# Point defects in crystals that contain nitrogen compared by maximum shift of a host atom and defect formation energy

The table below lists the maximum shift of a host atom and defect formation energy of 10 point defects in crystals that contain nitrogen. I calculate all values with PBE in VASP 6.6.1.

| crystal | crystal structure | defect | max. shift of a host atom (Å) | defect formation energy (eV) |
|---|---|---|---|---|
| TaNbN2 | Pmm2 | Nb-on-Ta antisite, cell of 32 atoms | 0.01 | -0.04 |
| Zr2HfN3 | P-3m1 | Hf-on-Zr antisite (site 2 of 2), cell of 36 atoms | 0.02 | -0.03 |
| ZrTiCrN3 | P3m1 | N vacancy (next to 3 Ti and 3 Zr), cell of 23 atoms | 0.08 | 2.82 |
| Sc2AlN3 | Immm | Al-on-Sc antisite, cell of 30 atoms | 0.08 | 1.63 |
| Ca3BN3 | P4/mmm | Ca vacancy (6-fold site), cell of 27 atoms | 0.18 | 4.90 |
| SiGe2Sn3N8 | Imm2 | N interstitial, cell of 29 atoms | 0.47 | 2.99 |
| GaAlN2 | P3m1 | O interstitial, cell of 49 atoms | 0.54 | 1.37 |
| Al4PN3 | Pm | Al vacancy (site 3 of 4), +1.5% biaxial strain in the (001) plane, cell of 31 atoms | 0.65 | 4.74 |
| TaMo3N4 | P-3m1 | C interstitial, cell of 33 atoms | 0.80 | 3.89 |
| Zr2HfTiN4 | R3m | C interstitial, cell of 33 atoms | 1.42 | 4.38 |

The maximum shift of a host atom ranges from 0.01 Å for the Nb-on-Ta antisite in TaNbN2 up to 1.42 Å for the C interstitial in Zr2HfTiN4. The defect formation energy and the maximum shift of a host atom mostly go together. A higher defect formation energy usually comes with a larger maximum shift of a host atom. Compare the Ca vacancy in Ca3BN3 with the C interstitial in TaMo3N4. The defect formation energy is 4.90 eV for the Ca vacancy in Ca3BN3 and 3.89 eV for the C interstitial in TaMo3N4. The maximum shift of a host atom is 0.18 Å and 0.80 Å. So the Ca vacancy in Ca3BN3 has the higher defect formation energy and yet the smaller maximum shift of a host atom. One more counterexample involves the O interstitial in GaAlN2 and the N vacancy in ZrTiCrN3. For the O interstitial in GaAlN2 the defect formation energy is 1.37 eV, and for the N vacancy in ZrTiCrN3 it is 2.82 eV, so the N vacancy in ZrTiCrN3 has the higher defect formation energy, but the maximum shift of a host atom of the N vacancy in ZrTiCrN3 (0.08 Å) is smaller than that of the O interstitial in GaAlN2 (0.54 Å). Each defect is neutral, and its energy is for atoms exchanged with the pure elements.